Using SevenNet-0+D3(BJ) in SevenNet, we obtained the outward shift of the neighbours and defect formation energy of 10 point defects in crystals that contain oxygen. The table shows them.

```
crystal       crystal structure                                                                 defect  mean outward shift of neighbours (Å)  defect formation energy (eV)
Bi2SO2                   I4/mmm                                            S vacancy, cell of 24 atoms                                -0.007                         1.938
ZnH2O2                        –                                     H vacancy, sheet, cell of 34 atoms                                 0.127                         2.889
LaGa2BiO6                    R3                      Bi-on-Ga antisite (site 1 of 2), cell of 30 atoms                                 0.149                         3.391
Na3Cu5O4                     Cm                             O vacancy (next to 2 Cu), cell of 23 atoms                                -0.034                         4.132
SiGeO4                     P2_1                              O vacancy (site 3 of 4), cell of 23 atoms                                -0.320                         5.237
ZnSiO3                     Imm2                              O vacancy (site 3 of 4), cell of 29 atoms                                 0.102                         6.589
MgZnAl2Ga2O8               Imm2              O vacancy (next to 2 Al, 1 Ga and 1 Mg), cell of 27 atoms                                -0.071                         7.014
GeO2                   P4_2/mnm                                           Ge vacancy, cell of 23 atoms                                 0.062                        11.967
Si2GeSnO8                  Cmmm                                           Si vacancy, cell of 23 atoms                                 0.154                        14.099
SiO2                   P4_2/mnm  Si vacancy, +1.2% biaxial strain in the (001) plane, cell of 23 atoms                                 0.121                        15.210
```

For defect formation energy, the Si vacancy in SiO2 stands at the top with 15.210 eV. The S vacancy in Bi2SO2 stands at the bottom with 1.938 eV. In this table, defect formation energy and outward shift of the neighbours show no clear relation. The defects are neutral, and their energies are given for exchange of atoms with the pure elements.